### Table of density, volume per atom and formation energy for crystals of space group Cmcm

For 13 crystals of space group Cmcm, the density, volume per atom and formation energy given below were calculated with SevenNet-l3i5 using SevenNet. The column for mean atomic mass reflects the formula alone, not the calculations.

```json
[
  {"crystal": "NiB", "density (g/cm³)": 7.182, "volume per atom (Å³)": 8.0, "mean atomic mass (u)": 35, "formation energy (eV/atom)": -0.260},
  {"crystal": "HfSi2", "density (g/cm³)": 7.914, "volume per atom (Å³)": 16.4, "mean atomic mass (u)": 78, "formation energy (eV/atom)": -0.573},
  {"crystal": "CaSO4", "density (g/cm³)": 2.850, "volume per atom (Å³)": 13.2, "mean atomic mass (u)": 23, "formation energy (eV/atom)": -2.204},
  {"crystal": "CdAl2O4", "density (g/cm³)": 5.558, "volume per atom (Å³)": 9.8, "mean atomic mass (u)": 33, "formation energy (eV/atom)": -2.337},
  {"crystal": "LaSi", "density (g/cm³)": 5.399, "volume per atom (Å³)": 25.7, "mean atomic mass (u)": 83, "formation energy (eV/atom)": -0.753},
  {"crystal": "ZnPtO3", "density (g/cm³)": 9.512, "volume per atom (Å³)": 10.8, "mean atomic mass (u)": 62, "formation energy (eV/atom)": -0.731},
  {"crystal": "CaTiO3", "density (g/cm³)": 3.927, "volume per atom (Å³)": 11.5, "mean atomic mass (u)": 27, "formation energy (eV/atom)": -3.135},
  {"crystal": "Hf3Ni2Si3", "density (g/cm³)": 9.991, "volume per atom (Å³)": 15.3, "mean atomic mass (u)": 92, "formation energy (eV/atom)": -0.892},
  {"crystal": "ZrCoH3", "density (g/cm³)": 6.367, "volume per atom (Å³)": 8.0, "mean atomic mass (u)": 31, "formation energy (eV/atom)": -0.396},
  {"crystal": "MgZr2O5", "density (g/cm³)": 4.264, "volume per atom (Å³)": 14.0, "mean atomic mass (u)": 36, "formation energy (eV/atom)": -3.160},
  {"crystal": "ZrSi", "density (g/cm³)": 5.552, "volume per atom (Å³)": 17.8, "mean atomic mass (u)": 60, "formation energy (eV/atom)": -0.936},
  {"crystal": "La4BiSb", "density (g/cm³)": 7.263, "volume per atom (Å³)": 33.8, "mean atomic mass (u)": 148, "formation energy (eV/atom)": -0.838},
  {"crystal": "FeCo6", "density (g/cm³)": 8.482, "volume per atom (Å³)": 11.5, "mean atomic mass (u)": 58, "formation energy (eV/atom)": 0.093}
]
```

Volume per atom and mean atomic mass tend to rise together, a larger volume per atom mostly going with a higher mean atomic mass. The tendency does not hold for CaSO4 and NiB: the volume per atom of CaSO4 is larger (13.2 Å³ against 8.0 Å³), while its mean atomic mass is lower (23 u against 35 u). The tendency likewise fails for MgZr2O5 and ZnPtO3, since MgZr2O5 combines the larger volume per atom, 14.0 Å³ against 10.8 Å³, with a lower mean atomic mass, 36 u against 62 u.